Here are 8 crystals of space group Fm-3m. The columns show density of states near the Fermi level, maximum atomic spin moment and degree of spin polarisation near the Fermi level. These are calculated values. The method is LDA, and the program is Quantum ESPRESSO 7.5. Before these calculations, the structures were relaxed. The method for that step was PBE. One column is not computed: the mean atomic mass. It is taken from the formula.

```
crystal    DOS within 0.2 eV of the Fermi level (states/eV per atom)  mean atomic mass (u)  max. spin moment of an atom (μB)  degree of spin polarisation (%)
Ba2FeMoO6                                                       0.21                 52.24                             3.518                            100.0
Ba2CoMoO6                                                       0.46                 52.55                             2.508                             99.9
Tl3RuF6                                                         0.75                 82.82                             0.624                             99.9
TiTl3F6                                                         0.75                 77.50                             0.371                             70.0
Fe3Si                                                           0.81                 48.91                             2.490                              8.6
AlFe3                                                           0.89                 48.63                             2.383                             47.7
Fe3Sn                                                           0.90                 71.56                             2.621                             42.0
GaFe3                                                           0.93                 59.31                             2.431                             46.1
```

Ba2FeMoO6 has the highest degree of spin polarisation near the Fermi level in the table, at 100.0 %. Fe3Si has the lowest, at 8.6 %. A higher density of states near the Fermi level mostly goes with a lower degree of spin polarisation near the Fermi level. The link is not strict.

GaFe3 and Fe3Si break this trend. GaFe3 has the higher density of states near the Fermi level of the two, 0.93 states/eV per atom against 0.81 states/eV per atom. Yet its degree of spin polarisation near the Fermi level is higher: 46.1 % against 8.6 %. Split the table into two groups. The 5 crystals that contain iron have a mean degree of spin polarisation near the Fermi level of 48.9 %. The rest average 89.9 %.